**Results for crystals of space group Pm: formation energy, mean nearest-neighbour distance and band gap**

Using Quantum ESPRESSO 7.5 and PBEsol, we obtained the formation energy, mean nearest-neighbour distance and band gap of 15 crystals of space group Pm, listed in the table that follows. The mean atomic mass is not produced by the calculations but is fixed by the formula.

\begin{tabular}{lrrrr}
\hline
crystal & formation energy (eV/atom) & mean atomic mass (u) & mean nearest-neighbour distance (Å) & band gap (eV) \\
\hline
ZnHgS2O8 & -1.28 & 38 & 1.596 & 2.1 \\
AlGaInB5N8 & -0.63 & 24 & 1.626 & 2.6 \\
ZrHfSi3GeN8 & -0.99 & 38 & 1.808 & 2.2 \\
AlGaO3 & -2.42 & 29 & 1.896 & 2.8 \\
Zr2HfGeO8 & -2.92 & 47 & 1.908 & 3.9 \\
Al3InAsN3 & -0.70 & 39 & 1.984 & 0.0 \\
Mg2Zn3Cd3O8 & -1.56 & 44 & 2.008 & 0.5 \\
YSc2AlN4 & -1.66 & 33 & 2.025 & 1.6 \\
Ga2InBP4 & -0.17 & 49 & 2.190 & 0.3 \\
MnCo4W3P4 & -0.56 & 81 & 2.250 & 0.0 \\
Zr2Hf4C5N & -1.19 & 81 & 2.293 & 0.0 \\
CoNiPd2Si4 & -0.56 & 55 & 2.318 & 0.0 \\
Al6Ni4CuPt & -0.64 & 55 & 2.486 & 0.0 \\
ZrTiSiGe & -0.83 & 60 & 2.573 & 0.0 \\
LiAg5Pb2 & -0.04 & 120 & 2.880 & 0.0 \\
\hline
\end{tabular}

Averaged over the 4 crystals that contain oxygen, the band gap is 2.3 eV. For the remaining crystals it is 0.6 eV. On the whole, the mean nearest-neighbour distance falls as the band gap rises. One departure concerns Zr2HfGeO8 and ZnHgS2O8. With 3.9 eV, Zr2HfGeO8 has a larger band gap than ZnHgS2O8 with 2.1 eV, but its mean nearest-neighbour distance is larger: 1.908 Å compared with 1.596 Å.